For 7 crystals of space group Cmmm that contain oxygen, the band gaps below were calculated with r2SCAN in GPAW. Mean atomic mass comes from the formula, not from the calculations.

| crystal | band gap (eV) | mean atomic mass (u) |
|---|---|---|
| Hf3SiO8 | 3.38 | 57.6 |
| SiGe3O8 | 3.06 | 31.2 |
| HgPt3O6 | 0.30 | 88.2 |
| ZnPt3O6 | 0.50 | 74.7 |
| RuWO4 | 0.00 | 58.2 |
| CdPt3O6 | 0.39 | 79.4 |
| Mg3ZnO4 | 4.25 | 25.3 |

Mg3ZnO4 has the largest band gap in the table (4.25 eV), and RuWO4 has the smallest (0.00 eV). Crystals with a higher mean atomic mass mostly have a smaller band gap. CdPt3O6 runs against this: its mean atomic mass is higher than that of RuWO4 (79.4 u against 58.2 u), but its band gap is larger (0.39 eV against 0.00 eV). For Hf3SiO8 and RuWO4, the mean atomic mass is close (57.6 u, 58.2 u), while the band gap is not (3.38 eV, 0.00 eV). Averaged over the 3 crystals that contain platinum, the band gap is 0.40 eV. The remaining crystals average 2.67 eV. Moving one element down its group gives ZnPt3O6 0.50 eV, CdPt3O6 0.39 eV, HgPt3O6 0.30 eV. The band gap falls throughout.